**Lattice parameter b and lattice parameter c across a set of crystals of space group Fmmm that contain oxygen**

Using rigid-ion Morse in LAMMPS, lattice parameter b and lattice parameter c were calculated for 6 crystals of space group Fmmm that contain oxygen, and the table gives the results.

| crystal | b (Å) | c (Å) |
|---|---|---|
| ZrSiO4 | 13.310 | 16.060 |
| SnSiO4 | 13.149 | 15.212 |
| TiSiO4 | 12.912 | 14.057 |
| SiGeO4 | 12.816 | 13.530 |
| ZrSi4GeSn2O16 | 12.611 | 12.915 |
| Si6GeSnO16 | 12.155 | 12.403 |

Both orders agree completely: by lattice parameter b and by lattice parameter c, the crystals come in the same sequence. On average, the lattice parameter c is 12.949 Å for the 3 crystals that contain germanium and 15.110 Å for the others. The lattice parameter c is largest for ZrSiO4 (16.060 Å) and smallest for Si6GeSnO16 (12.403 Å).